Change in volume per atom, substitution energy and distance to the site's neighbours calculated for tellurium-doped crystals

For 9 tellurium-doped crystals, the change in volume per atom, substitution energy and distance to the site's neighbours were calculated with SevenNet-0+D3(BJ) using SevenNet, and the results are collected in the table.

| crystal | crystal structure | defect | change in volume (%) | substitution energy (eV) | mean distance to neighbours (Å) |
|---|---|---|---|---|---|
| CdP2 | Pna2_1 | Te-doped, cell of 24 atoms | 3.470 | 0.55 | 2.5734 |
| Al2AsP | P-4m2 | Te-doped, cell of 32 atoms | 1.771 | 0.61 | 2.6659 |
| Ga2SbAs | P3m1 | Te-doped, cell of 36 atoms | 0.260 | −0.32 | 2.6918 |
| Al3In2Sb2As3 | R3m | Te-doped, cell of 30 atoms | 0.205 | −0.40 | 2.8175 |
| AlIn2AsP2 | P3m1 | Te-doped, cell of 24 atoms | 2.085 | 0.19 | 2.8479 |
| HfS2 | CdI2 type | Te-doped, cell of 27 atoms | 2.340 | 1.22 | 2.8550 |
| SnS2 | CdI2 type | Te-doped, cell of 27 atoms | 0.586 | 0.50 | 2.8638 |
| LaClO | P4/nmm | Te-doped, cell of 24 atoms | 2.078 | 3.20 | 3.5332 |
| CsCl | rock salt | Te-doped, cell of 32 atoms | 2.756 | 3.33 | 3.5802 |

In this set, the substitution energy was highest for Te-doped CsCl, with 3.33 eV, and lowest for Te-doped Al3In2Sb2As3, with −0.40 eV. Crystals with a larger change in volume per atom mostly had a higher substitution energy as well. The tendency did not hold for Te-doped CdP2 and Te-doped LaClO. Although the change in volume per atom of Te-doped CdP2 was larger (3.470 %, compared with 2.078 %), its substitution energy came out lower (0.55 eV, compared with 3.20 eV). A further deviation appeared when Te-doped AlIn2AsP2 was compared with Te-doped Al2AsP. The substitution energy of Te-doped AlIn2AsP2 came out lower (0.19 eV against 0.61 eV), although Te-doped AlIn2AsP2 had the larger change in volume per atom (2.085 % against 1.771 %). Te-doped AlIn2AsP2 and Te-doped LaClO had nearly the same change in volume per atom (2.085 % and 2.078 %) but a clearly different substitution energy: 0.19 eV against 3.20 eV. The defects were neutral, and their energies referred to atoms exchanged with the pure elements.